In the table, 11 zinc-doped crystals that contain nitrogen are listed together with their distance to the site's neighbours, maximum gap near the Fermi level, substitution energy and change in volume per atom, obtained from PBE calculations performed in VASP.

\begin{tabular}{lrrrrrr}
\hline
crystal & crystal structure & defect & mean distance to neighbours (Å) & max. gap near the Fermi level (eV) & substitution energy (eV) & change in volume (\%) \\
\hline
Al3GaInN5 & R3m & Zn-doped, cell of 40 atoms & 2.0175 & 1.5 & 0.2 & -1.693 \\
Al3GaIn2N6 & P31m & Zn-doped, cell of 36 atoms & 2.0449 & 1.5 & 0.9 & -1.615 \\
YSc2InN4 & I-4m2 & Zn-doped, cell of 32 atoms & 2.3678 & 0.7 & 0.9 & -0.926 \\
ScInN2 & P-3m1 & Zn-doped, cell of 36 atoms & 2.3184 & 0.7 & 1.0 & -0.927 \\
MgSiN2 & Pna2\_1 & Zn-doped, cell of 32 atoms & 2.0876 & 3.8 & 1.6 & -0.316 \\
ScGaInN3 & P3m1 & Zn-doped, cell of 24 atoms & 2.1056 & 1.1 & 2.1 & 0.405 \\
Ga4InN5 & R3m & Zn-doped, cell of 30 atoms & 2.0572 & 0.7 & 2.2 & 0.231 \\
Al2GaN3 & P6\_3mc & Zn-doped, cell of 48 atoms & 2.0136 & 2.8 & 2.4 & 0.183 \\
ScAlN2 & R-3m & Zn-doped, cell of 32 atoms & 2.1973 & 0.7 & 4.0 & 1.254 \\
Al4GaInN6 & P3m1 & Zn-doped, cell of 36 atoms & 2.0640 & 1.5 & 4.2 & 0.869 \\
Al2GaInN4 & I-4 & Zn-doped, cell of 32 atoms & 2.0418 & 1.6 & 4.3 & 1.035 \\
\hline
\end{tabular}

When the crystals are compared in pairs, the one with the larger change in volume per atom usually also has the higher substitution energy. Compare Zn-doped ScGaInN3 and Zn-doped Al2GaN3: the change in volume per atom is larger for Zn-doped ScGaInN3 (0.405 % against 0.183 %), whereas the substitution energy of Zn-doped ScGaInN3 is lower (2.1 eV against 2.4 eV). This does not follow the tendency. The substitution energies range from 0.2 eV for Zn-doped Al3GaInN5 to 4.3 eV for Zn-doped Al2GaInN4.